### Poisson's ratio and lattice parameter a across crystals with the spinel structure

Below are 10 crystals with the spinel structure. The Poisson's ratio and lattice parameter a in the table come from MACE-MPA-0 calculations run in MACE.

\begin{tabular}{lrr}
\hline
crystal & Poisson's ratio & a (Å) \\
\hline
ZnCo2Se4 & 0.309 & 10.225 \\
Lu2HgS4 & 0.347 & 11.191 \\
Zn2SnO4 & 0.356 & 8.751 \\
MgGa2O4 & 0.302 & 8.444 \\
CaMn2Se4 & 0.450 & 11.211 \\
CaLu2S4 & 0.387 & 11.300 \\
MgCr2Se4 & 0.364 & 10.782 \\
CaY2Se4 & 0.416 & 12.069 \\
In2CdO4 & 0.344 & 9.320 \\
TiNi2O4 & 0.310 & 8.434 \\
\hline
\end{tabular}

The extremes of the Poisson's ratio are CaMn2Se4 at 0.450 and MgGa2O4 at 0.302. There is a tendency for the lattice parameter a to be larger where the Poisson's ratio is higher. An exception to this is Zn2SnO4 compared with ZnCo2Se4. Its Poisson's ratio is higher (0.356 against 0.309), and still its lattice parameter a (8.751 Å) is smaller than that of ZnCo2Se4 (10.225 Å). For the 3 crystals that contain calcium, the mean Poisson's ratio comes to 0.418, compared with 0.333 for all other entries.